For 12 crystals that contain oxygen, the minimum direct gaps were calculated with rSCAN using GPAW 26.7.0. The values are given below. Structural relaxation was done separately with rev-vdW-DF2, and the relaxed structures were used as input. The mean atomic mass in the table is not a result of the calculations but follows directly from the formula.

```
crystal,mean atomic mass (u),minimum direct gap (eV)
In2Ge2O5 (P-3m1),51,0.68
CdGeSn2O4 (Cm),61,0.78
Ga2Ge2O5 (P-3m1),41,1.24
CdSnO2 (P4mm),66,1.31
GePbO2 (Cm),78,1.77
GeO (Pnma),44,1.90
LiSbO2 (P4mm),40,1.98
ZnSnO2 (P4mm),54,2.16
GeSnO2 (P4mm),56,2.20
SnO (P4/nmm),67,2.28
AlSbO3 (P4mm),39,2.34
MgSnO2 (P4mm),44,2.45
```

The values of mean atomic mass show no clear dependence on minimum direct gap here.